Using PBE within VASP, we calculated the maximum atomic spin moments of 11 crystals of space group F-43m that contain silicon. The results are collected in the table. The mean atomic mass is fixed by the chemical formula and therefore does not depend on the calculations.

```
crystal        mean atomic mass (u)  max. spin moment of an atom (μB)
Ti2CoSi                        45.7                               1.4
MnAlNiSi                       42.2                               0.3
ZnFeCoSi                       52.1                               2.5
Al13Fe4Si4                     32.7                               0.0
InCo12Ni10Si6                  54.4                               1.3
InFeNi21Si6                    54.2                               3.2
InCoNi21Si6                    54.3                               2.0
AlCo4SiO8                      29.9                               2.7
Fe4Cu13Si4                     55.3                               1.6
Zn13Fe4Si4                     56.5                               0.0
Mn2NiSi                        49.2                               2.8
```

The mean atomic mass and the maximum atomic spin moment do not appear to be correlated in any systematic way for these crystals. Although InCo12Ni10Si6 and InFeNi21Si6 have nearly the same mean atomic mass (54.4 u and 54.2 u), their maximum atomic spin moment differs clearly, at 1.3 μB and 3.2 μB. It should be borne in mind that such calculations do not indicate whether every crystal listed can be made. Some are known only on paper.